# Calculated Young's modulus, lattice parameter c and lattice parameter b of crystals of space group Cc

For 7 crystals of space group Cc, the Young's modulus, lattice parameter c and lattice parameter b were calculated with r2SCAN, using the unnamed plane-wave code, and the results are collected in the following table.

| crystal | Young's modulus (GPa) | c (Å) | b (Å) |
|---|---|---|---|
| Sc4Ga2Ge3O15 | 175.70 | 10.5508 | 10.2568 |
| MgAg2SnTe3S | 35.71 | 8.9193 | 8.9811 |
| CdSnAsP | 74.00 | 7.2624 | 8.5394 |
| ZnSnAsP | 99.35 | 7.0585 | 8.1431 |
| InCuSeS | 67.62 | 6.9596 | 8.0083 |
| NaH3SeO5 | 32.36 | 8.1364 | 7.9308 |
| NaH3SO5 | 35.40 | 7.9697 | 7.7248 |

Of the crystals listed, Sc4Ga2Ge3O15 has the highest Young's modulus (175.70 GPa), while NaH3SeO5 has the lowest Young's modulus (32.36 GPa). As a rule, though not without exceptions, the lattice parameter b is larger for those crystals whose Young's modulus is higher. If ZnSnAsP is compared with MgAg2SnTe3S, the tendency is seen to be reversed. The Young's modulus of ZnSnAsP (99.35 GPa) is higher than that of MgAg2SnTe3S (35.71 GPa), whereas its lattice parameter b (8.1431 Å) is smaller than that of MgAg2SnTe3S (8.9811 Å). For the 3 crystals that contain sulfur, the Young's modulus averages 46.24 GPa. The remaining crystals average 95.35 GPa.